# Films with (11-20) faces: band gap, ionisation energy and electron affinity

16 films with (11-20) faces, band gap, ionisation energy and electron affinity. All values calculated with HSE06 in VASP 6.6.1. Before these calculations, all structures had been relaxed with r2SCAN.

| crystal | crystal structure | film | band gap (eV) | ionisation energy (eV) | electron affinity (eV) |
|---|---|---|---|---|---|
| BaSrO2(11-20) | P-6m2 | 3.6 Å | 1.6 | 2.7 | 1.0 |
| SrCuSb(11-20) | P6_3/mmc | 4.5 Å | 1.7 | 4.2 | 2.5 |
| SnPb2Se3(11-20) | P-3m1 | 4.3 Å | 1.9 | 5.0 | 3.1 |
| InSb(11-20) | wurtzite | 9.2 Å | 1.6 | 5.1 | 3.5 |
| AlGa4Sb2As3(11-20) | R3m | 8.3 Å | 1.5 | 5.2 | 3.7 |
| Al2PN(11-20) | R3m | 8.7 Å | 1.5 | 5.4 | 3.9 |
| In2SbAs(11-20) | P3m1 | 4.4 Å | 2.2 | 5.5 | 3.4 |
| GaAlAs2(11-20) | R3m | 8.0 Å | 1.7 | 5.6 | 3.9 |
| Al4GaSb2As3(11-20) | R3m | 4.2 Å | 2.4 | 5.8 | 3.5 |
| ZnHgTeSe(11-20) | R3m | 4.3 Å | 2.6 | 6.0 | 3.4 |
| In3P2N(11-20) | P3m1 | 3.9 Å | 2.5 | 6.0 | 3.5 |
| B3AsP2(11-20) | P3m1 | 8.1 Å | 1.3 | 6.0 | 4.7 |
| Zr2HfS6(11-20) | P-3m1 | 7.0 Å | 1.9 | 6.3 | 4.4 |
| CdS(11-20) | wurtzite | 10.3 Å | 2.8 | 6.7 | 3.9 |
| NaBiO3(11-20) | R-3 | 5.6 Å | 2.5 | 7.8 | 5.3 |
| LiTaO3(11-20) | R3c | 7.8 Å | 4.6 | 8.1 | 3.5 |

The table shows a tendency toward a larger band gap in crystals with a higher ionisation energy. Against the tendency: ionisation energy 6.0 eV for B3AsP2(11-20) and 5.0 eV for SnPb2Se3(11-20), band gap 1.3 eV and 1.9 eV. The band gap of B3AsP2(11-20) is thus smaller despite its higher ionisation energy. Of the crystals listed, LiTaO3(11-20) has the highest ionisation energy and BaSrO2(11-20) the lowest.